Below are the density and volume per atom for 9 crystals of space group P4/mmm, calculated with PBEsol as implemented in Quantum ESPRESSO. Unlike the other columns, the mean atomic mass is simply worked out from the formula.

```
crystal	density (g/cm³)	volume per atom (Å³)	mean atomic mass (u)
BaTi2SnO6	6.079	12.232	44.78
Cu2ClF	5.659	13.318	45.38
Sr2ZrNbO6	5.589	13.530	45.54
V2CrFe	7.516	11.583	52.43
BaZr2SnO6	6.177	14.368	53.45
BaHf2SnO6	8.329	14.135	70.90
ZrTaPb2O6	9.481	13.706	78.26
Sb	7.055	28.659	121.76
AuPt	20.418	15.942	196.03
```

Of all the entries, Sb shows the largest volume per atom (28.659 Å³) and V2CrFe the smallest (11.583 Å³). There is a general tendency for the mean atomic mass to be higher where the volume per atom is larger, with some exceptions. One pair that goes against the trend is Cu2ClF and V2CrFe. The volume per atom is 13.318 Å³ for Cu2ClF and 11.583 Å³ for V2CrFe, while the mean atomic mass is 45.38 u and 52.43 u, so the mean atomic mass of Cu2ClF is lower despite its larger volume per atom.